# Results: defect formation energy and maximum shift of a host atom for point defects in crystals that contain germanium

Below are the defect formation energy and maximum shift of a host atom for 9 point defects in crystals that contain germanium. All values are my own calculations, done with PBEsol in GPAW 26.7.0.

| crystal | crystal structure | defect | defect formation energy (eV) | max. shift of a host atom (Å) |
|---|---|---|---|---|
| Si2Ge | Imm2 | Ge-on-Si antisite (next to 4 Si), cell of 30 atoms | 0.00 | 0.0 |
| Ge3Sn | P-4m2 | Li interstitial, cell of 33 atoms | -0.17 | 0.1 |
| Si2Ge5 | C2/m | O interstitial, cell of 29 atoms | -2.09 | 0.4 |
| Si3Ge4Sn | Pmm2 | Si vacancy (site 2 of 2), cell of 31 atoms | 2.31 | 0.5 |
| Si2GeSn | Pmm2 | Si vacancy (next to 2 Ge and 2 Si), +1.5% biaxial strain in the (001) plane, cell of 31 atoms | 2.64 | 0.5 |
| Si2GeSnC2 | I-4m2 | Si vacancy, cell of 29 atoms | 0.44 | 0.5 |
| Si3GeO8 | C2 | Si vacancy (site 2 of 2), cell of 23 atoms | 15.63 | 0.5 |
| SiGe5 | P-3m1 | Si vacancy, cell of 35 atoms | 2.46 | 0.6 |
| SiGe | Cm | Si vacancy (site 1 of 6), cell of 35 atoms | 3.01 | 0.7 |

The maximum shift of a host atom ranges from 0.0 Å for the Ge-on-Si antisite in Si2Ge to 0.7 Å for the Si vacancy in SiGe. As a rule in this table, a larger maximum shift of a host atom goes together with a higher defect formation energy. An exception is the Si vacancy in SiGe5: its maximum shift of a host atom is larger than that of the Si vacancy in Si3GeO8 (0.6 Å against 0.5 Å), yet its defect formation energy is lower (2.46 eV against 15.63 eV). I treat the defects as neutral and take the energies for exchange of atoms with the pure elements.